**Results for crystals of space group Cmmm that contain antimony: volume per atom and density**

Calculations with r2SCAN in VASP 6.6.1 have given us the volume per atom and density of 12 crystals of space group Cmmm that contain antimony, which are set out in the table below. The column for mean atomic mass is derived from the formulas alone and required no calculation.

```
crystal,volume per atom (Å³),density (g/cm³),mean atomic mass (u)
Al4SbAs2P,18.9,4.5,51
TaSbO5,18.5,4.9,55
Al4Sb3N,20.4,5.0,61
Li3SbTe4,25.7,5.3,82
Al2In2SbAs2P,21.5,5.7,73
MgSb2O6,11.3,5.9,40
FeSbO4,11.1,6.0,40
Ga4Sb3As,22.2,6.7,90
Sb,29.4,6.9,122
BiSbSeO2,17.9,8.2,88
TaBi2SbO8,14.2,8.2,71
InAu3BiSb,23.9,12.0,173
```

As the volume per atom becomes larger, the mean atomic mass generally becomes higher as well, though a few crystals may depart from this pattern. This tendency does not hold everywhere. Al4SbAs2P has a larger volume per atom than TaBi2SbO8 (18.9 Å³ against 14.2 Å³), yet its mean atomic mass of 51 u is lower than the 71 u of TaBi2SbO8. The comparison of Al4Sb3N with BiSbSeO2 also runs against the trend, since Al4Sb3N reaches a larger volume per atom (20.4 Å³ versus 17.9 Å³) but its mean atomic mass (61 u) is lower than that of BiSbSeO2 (88 u). The largest volume per atom in the table belongs to Sb (29.4 Å³), and the smallest to FeSbO4 (11.1 Å³).